**Calculated values of volume per atom and density of states near the Fermi level for crystals that contain scandium**

For 11 crystals that contain scandium, the volume per atom and density of states near the Fermi level were calculated with PBEsol using VASP 6.6.1, and the results are given in the table. Unlike the other quantities, the mean atomic mass was not calculated but derived from the formula.

| crystal | structure | mean atomic mass (u) | volume per atom (Å³) | DOS within 0.2 eV of the Fermi level (states/eV per atom) |
|---|---|---|---|---|
| KScCuO3 | Imm2 | 33 | 12.2 | 0.169 |
| Sc2CuSnN4 | P-6m2 | 41 | 13.1 | 0.432 |
| Sc3Ir2RuP3 | Amm2 | 79 | 14.8 | 0.508 |
| ScAgSi | P-62m | 60 | 17.2 | 0.206 |
| ScFeS3 | cubic perovskite | 39 | 17.2 | 0.952 |
| Sc2TaNbAg4 | Pmm2 | 99 | 17.7 | 1.140 |
| ScTaZnAs | Pmmn | 92 | 18.2 | 0.440 |
| ScInGeO | R-3m | 62 | 18.3 | 0.335 |
| LuMgScGe2 | Cmmm | 78 | 19.7 | 0.298 |
| ScTa | P-3m1 | 113 | 19.9 | 1.223 |
| Sc2GeTe2Se2 | R-3m | 82 | 27.6 | 0.824 |

In most cases, the density of states near the Fermi level is higher where the mean atomic mass is higher. The tendency does not hold for LuMgScGe2 and ScFeS3. With a mean atomic mass of 78 u, LuMgScGe2 exceeds ScFeS3 (39 u), but its density of states near the Fermi level, 0.298 states/eV per atom, is lower than that of ScFeS3, 0.952 states/eV per atom. The highest density of states near the Fermi level in the table is found for ScTa (1.223 states/eV per atom), and the lowest density of states near the Fermi level for KScCuO3 (0.169 states/eV per atom). Averaged over the 3 crystals that contain tantalum, the density of states near the Fermi level is 0.934 states/eV per atom. For the other crystals, the average is 0.465 states/eV per atom.